Crystals with the hcp structure: Fermi velocity, lattice parameter c and volume per atom

I computed Fermi velocity, lattice parameter c and volume per atom for 10 crystals with the hcp structure with AM05, using VASP. The results are in the table.

```
crystal,mean Fermi velocity (×10⁵ m/s),c (Å),volume per atom (Å³)
Ta,4.8,5.0665,18.066
La,3.5,5.9977,35.135
Ti,2.7,4.5946,16.740
Co,3.5,3.9559,10.294
Rh,4.2,4.3245,13.472
Ag,12.9,4.6803,16.724
Re,5.6,4.4319,14.452
Sr,2.6,7.0105,53.840
Lu,3.3,5.3701,27.770
Ru,6.6,4.2343,13.229
```

Crystals with a larger volume per atom mostly have a larger lattice parameter c too. Compare Ti and Ag. The volume per atom of Ti is larger (16.740 Å³ against 16.724 Å³), but its lattice parameter c, 4.5946 Å, is smaller than that of Ag, 4.6803 Å. Sr has the largest volume per atom in the table, 53.840 Å³. Co has the smallest, 10.294 Å³.